**Crystals of four elements: calculated Debye temperature, elastic constant C13, bulk modulus and longitudinal speed of sound**

Listed below are 8 crystals of four elements, each with its Debye temperature, elastic constant C13, bulk modulus and longitudinal speed of sound as calculated with PBEsol in the unnamed code.

```
crystal,structure,elastic Debye temperature (K),C13 (GPa),bulk modulus (GPa),longitudinal speed of sound (km/s)
Na3TaSe3S,R3m,110,7.09,8,2.2
RbGaSbH,P3m1,220,13.39,27,3.3
Mg3Hg3Te4Se2,P3m1,158,27.72,41,3.2
CdPb3Te2Se2,R3m,172,41.48,52,3.1
Zr3Al3PdRh2,P-62m,340,145.71,156,5.5
YAlCO,P6_3mc,667,105.51,162,8.1
YScInN3,I4mm,588,122.37,178,7.2
KSrNb2O6,P4/mmm,637,87.59,191,7.9
```

In general, a higher Debye temperature goes together with a higher longitudinal speed of sound, though not in every case. One exception is CdPb3Te2Se2: its Debye temperature is higher than that of Mg3Hg3Te4Se2 (172 K against 158 K), yet its longitudinal speed of sound, 3.1 km/s, is lower than that of Mg3Hg3Te4Se2, 3.2 km/s. Splitting the table, the 3 crystals that contain selenium average 2.8 km/s in longitudinal speed of sound, and the rest 6.4 km/s.